### Point defects in crystals that contain silver and their calculated maximum gap near the Fermi level and maximum shift of a host atom

The table below lists 10 point defects in crystals that contain silver with their maximum gap near the Fermi level and maximum shift of a host atom. All of these values come from PBEsol calculations run in the unnamed plane-wave code.

```
crystal        crystal structure                                                                      defect  max. gap near the Fermi level (eV)  max. shift of a host atom (Å)
NaLiAg2Cl4                  Pmm2                                         Ag-on-Li antisite, cell of 32 atoms                               1.560                            0.1
In5AgSe4S4                 P-42m                                  In vacancy (next to 4 S), cell of 27 atoms                               0.692                            0.1
KAgTe                     P4/nmm                                                Ag vacancy, cell of 23 atoms                               0.853                            0.2
CrAgS2                       R3m  S-on-Ag antisite, −2% biaxial strain in the (0001) plane, cell of 28 atoms                               0.435                            0.8
Ti3Ag2P6TeO24                 R3                                           Ti interstitial, cell of 37 atoms                               2.121                            0.8
Ag2BiO3                       Pc                                            O interstitial, cell of 25 atoms                               0.974                            0.9
LuV4AgO12                    P-1                                            V interstitial, cell of 37 atoms                               0.973                            1.7
CsKAg4IBrCl4                  Pm                                            H interstitial, cell of 25 atoms                               1.124                            1.9
CsAg2I3                     Cmcm                                           Cs interstitial, cell of 25 atoms                               2.078                            2.4
TlAgTe                      Pnma                                                Te vacancy, cell of 23 atoms                               0.256                            2.5
```

In this table there is no clear connection between the maximum shift of a host atom and the maximum gap near the Fermi level.